### Computed band gaps of crystals that contain silicon

Below are band gaps of 14 crystals that contain silicon, calculated with HSEsol using VASP. Before these calculations, all structures had been relaxed with PBEsol. The mean atomic mass follows directly from each formula and is not a result of the calculations.

| crystal | structure | mean atomic mass (u) | band gap (eV) |
|---|---|---|---|
| Si3Sn5 | P-43m | 84.73 | 0.35 |
| SiGeSn2Se8 | Cmm2 | 80.83 | 0.00 |
| HfBeSi | P6_3/mmc | 71.86 | 0.00 |
| Si2Ge3Sn | Imm2 | 65.46 | 0.79 |
| ZnSiBi2O6 | R3 | 60.74 | 4.08 |
| Si2Sn | Cm | 58.29 | 0.50 |
| Si3Sn | R3m | 50.74 | 0.60 |
| MoSi2 | P6_222 | 50.71 | 0.55 |
| Ca12SiGe3O4 | Pmm2 | 39.55 | 0.63 |
| ZrHfSi2O8 | I-4m2 | 37.82 | 6.59 |
| Si2SnO6 | C2 | 30.10 | 5.13 |
| ScGaSi2O7 | C2 | 25.71 | 6.00 |
| Si2GeO6 | C222 | 24.98 | 6.50 |
| TiSi2O6 | C2 | 22.23 | 6.07 |

As a rule, the entries with a larger band gap are those with a lower mean atomic mass. The trend does not hold for Si2Ge3Sn and MoSi2. Although the band gap of Si2Ge3Sn is larger (0.79 eV versus 0.55 eV), its mean atomic mass is higher (65.46 u versus 50.71 u). The 7 crystals that contain oxygen have a mean band gap of 5.00 eV, the others one of 0.40 eV.